Calculated volume per atom, bulk modulus, Young's modulus and maximum zone-centre phonon frequency without LO shift for crystals of space group Amm2 that contain silicon

For 7 crystals of space group Amm2 that contain silicon, the volume per atom, bulk modulus, Young's modulus and maximum zone-centre phonon frequency without LO shift were computed at the PBE level in the unnamed code and are listed here.

```
crystal	volume per atom (Å³)	bulk modulus (GPa)	Young's modulus (GPa)	max. phonon at Γ, no LO shift (cm⁻¹)
CaZrSi2	20.1	87.2	149	375.20
Pd4Pt2Si2Ge	15.0	159.7	117	379.97
WMoSi3Ge	14.1	199.7	401	401.81
W2Si3Ge	14.1	206.1	410	407.81
Ti3Co2NiSi3	13.1	181.8	258	431.47
Si5Sn	22.6	74.8	114	485.21
MgZnSi4O10	9.8	172.2	210	878.11
```

- As a tendency, a higher bulk modulus went with a higher Young's modulus in this table.
- Pd4Pt2Si2Ge and CaZrSi2 went against the tendency. The bulk modulus was higher for Pd4Pt2Si2Ge (159.7 GPa) than for CaZrSi2 (87.2 GPa), while the Young's modulus of Pd4Pt2Si2Ge (117 GPa) was lower than that of CaZrSi2 (149 GPa).
- The 3 crystals that contain germanium had a mean Young's modulus of 309 GPa, the others one of 183 GPa.
- Of the crystals in the table, W2Si3Ge had the highest Young's modulus (410 GPa) and Si5Sn the lowest Young's modulus (114 GPa).